# Computed formation energy and minimum optical phonon frequency for crystals that contain selenium

For 14 crystals that contain selenium, the formation energy and minimum optical phonon frequency were calculated with PET-MAD-S 1.6 using UPET, and the results are given in the following table.

\begin{tabular}{lrrr}
\hline
crystal & structure & formation energy (eV/atom) & min. optical phonon at Γ (cm⁻¹) \\
\hline
Sb3Se2S & P-3m1 & 0.062 & 46 \\
Au2GePbSe4 & I-4 & -0.129 & -39 \\
Ge2Sn2Te3Se & Cm & -0.175 & 46 \\
Hg4SeS3 & Pmm2 & -0.232 & 21 \\
Pt2Te2SeS & Pm & -0.434 & 82 \\
CdSn5Se6 & C2/m & -0.454 & -43 \\
GaInSe2 & I222 & -0.512 & -49 \\
HgPb3Se4 & R-3m & -0.537 & 33 \\
SnPb2SeS2 & Imm2 & -0.597 & -123 \\
Na2HgSiTeSe3 & Cm & -0.715 & 35 \\
NaCuSe & P4/nmm & -0.726 & 66 \\
Li2HgSiTeSe3 & Cm & -0.770 & 37 \\
Zn4TeSe3 & Cm & -0.778 & 51 \\
K2HgSiSe4 & I-4 & -0.905 & 23 \\
\hline
\end{tabular}

Within this table, the formation energy showed no consistent dependence on the minimum optical phonon frequency. The highest formation energy in the table was that of Sb3Se2S (0.062 eV/atom), and the lowest was that of K2HgSiSe4 (-0.905 eV/atom).

Negative entries in the phonon table marked imaginary frequencies. Where one appeared, the structure was not stable in the form that had been computed.